## Notes on crystals with the diamond structure: density and lattice parameter a

Below are 8 crystals with the diamond structure. For each, the density and lattice parameter a were calculated with BLYP, using VASP 6.6.1.

| crystal | density (g/cm³) | a (Å) |
|---|---|---|
| Pd | 6.79 | 5.93 |
| Zn | 3.88 | 6.07 |
| Mg | 0.89 | 7.13 |
| Cd | 4.24 | 7.06 |
| Zr | 4.49 | 6.46 |
| Rh | 7.69 | 5.62 |
| C | 3.43 | 3.60 |
| Ti | 3.21 | 5.83 |

For these crystals, the lattice parameter a and the density appear to be unrelated.